We calculated the density of states near the Fermi level and work function of 13 films with (100) faces with LDA in Quantum ESPRESSO, and the table collects the results. Each crystal structure had been relaxed with PBE beforehand.

| crystal | crystal structure | film | DOS within 0.2 eV of the Fermi level (states/eV per atom) | work function (eV) |
|---|---|---|---|---|
| Zr2Au(100) | I4/mmm | 8.3 Å | 1.071 | 3.75 |
| TiCu(100) | – | 8 Å, Cu at the surface | 1.026 | 3.85 |
| BaNi2P2(100) | I4/mmm | 7.9 Å | 0.840 | 4.03 |
| Ti5Cu3Ag2(100) | – | 8 Å, Ag at the surface | 1.105 | 4.05 |
| TiMoC(100) | I-4m2 | 8.5 Å | 0.820 | 4.31 |
| CaPd2Ge2(100) | I4/mmm | 8.7 Å | 0.546 | 4.34 |
| LaRu2P2(100) | I4/mmm | 8.1 Å | 0.683 | 4.37 |
| Ta2Al3In3(100) | – | 8 Å, In at the surface | 0.649 | 4.53 |
| CoB(100) | – | 8 Å, Co at the surface | 0.734 | 4.74 |
| Co2NiB3(100) | – | 8 Å, Ni at the surface | 0.433 | 4.89 |
| NiPdSi2(100) | Pmn2_1 | 11.9 Å | 0.392 | 4.92 |
| TaNbAsP(100) | Imm2 | 10.2 Å | 0.503 | 4.93 |
| PdPtSiGe(100) | Pmn2_1 | 7.2 Å | 0.445 | 4.95 |

Ti5Cu3Ag2(100) has the highest density of states near the Fermi level in the table, 1.105 states/eV per atom, and NiPdSi2(100) the lowest, 0.392 states/eV per atom. The work function and the density of states near the Fermi level tend to move in opposite directions: a larger work function usually means a lower density of states near the Fermi level. For CoB(100) and CaPd2Ge2(100), the work function is 4.74 eV and 4.34 eV, and the density of states near the Fermi level is 0.734 states/eV per atom and 0.546 states/eV per atom. Here the crystal with the larger work function has the higher density of states near the Fermi level, against the tendency. A mean density of states near the Fermi level of 0.984 states/eV per atom holds for the 3 crystals that contain titanium, against 0.630 states/eV per atom for the rest.